**The density and density of states near the Fermi level of some crystals of four elements**

For 7 crystals of four elements, we worked out the density and density of states near the Fermi level. The method was r2SCAN, and the program was VASP 6.6.1. The table shows the values.

```
crystal     structure  density (g/cm³)  DOS within 0.2 eV of the Fermi level (states/eV per atom)
MnFeNiPt         P4mm            11.29                                                        0.8
Co3Ni3PtW       P-4m2            12.80                                                        0.8
CrRuCN         P6_3mc             8.10                                                        0.7
ZrHf2NbSi4       Pmm2             7.85                                                        0.4
K2TaBiO6       P4/mmm             6.87                                                        0.2
TaNb3As2P2         C2             8.35                                                        0.1
Ga4SbPN2        I-42m             5.56                                                        0.1
```

The density and the density of states near the Fermi level tend to rise together. A crystal with a higher density usually has a higher density of states near the Fermi level too. An exception is TaNb3As2P2. Its density is higher than that of ZrHf2NbSi4, at 8.35 g/cm³ against 7.85 g/cm³. Its density of states near the Fermi level is lower, though, at 0.1 states/eV per atom against 0.4 states/eV per atom.